**Computed change in volume per atom and substitution energy for lanthanum-doped crystals**

The change in volume per atom and substitution energy of 14 lanthanum-doped crystals were computed with PET-MAD-S 1.6. UPET was used for all runs, and the table shows the results.

```
crystal     crystal structure                      defect  change in volume (%)  substitution energy (eV)
BaSrIn2O5                  Cc  La-doped, cell of 36 atoms                -0.742                      -1.3
YB6                     Pm-3m  La-doped, cell of 56 atoms                 0.915                      -1.0
SrSi2                I4_1/amd  La-doped, cell of 30 atoms                -0.843                      -0.9
SrB6                    Pm-3m  La-doped, cell of 56 atoms                 0.093                      -0.8
BaGa6Ir                P4/mmm  La-doped, cell of 32 atoms                -1.828                      -0.7
WN                    WC type  La-doped, cell of 36 atoms                 5.545                      -0.6
SrGa2                  P6/mmm  La-doped, cell of 24 atoms                -1.106                      -0.6
Mg2Zn3CdO6                 Cm  La-doped, cell of 36 atoms                 3.637                      -0.4
SrGaGeH                  P3m1  La-doped, cell of 36 atoms                -0.814                      -0.4
BaSi2               CdI2 type  La-doped, cell of 27 atoms                -2.490                      -0.2
Sr2TiNbO6                I4/m  La-doped, cell of 30 atoms                 0.196                      -0.1
CaLi2             cubic Laves  La-doped, cell of 24 atoms                -1.084                       0.4
MgZnO2                     Cm  La-doped, cell of 24 atoms                 5.909                       0.6
YB2                    P6/mmm  La-doped, cell of 24 atoms                 1.848                       1.3
```

No clear link between the change in volume per atom and the substitution energy appears in these results. Of all crystals in the table, La-doped YB2 has the highest substitution energy and La-doped BaSrIn2O5 the lowest. The mean substitution energy is -0.7 eV for the 6 crystals that contain strontium, and -0.1 eV for the others.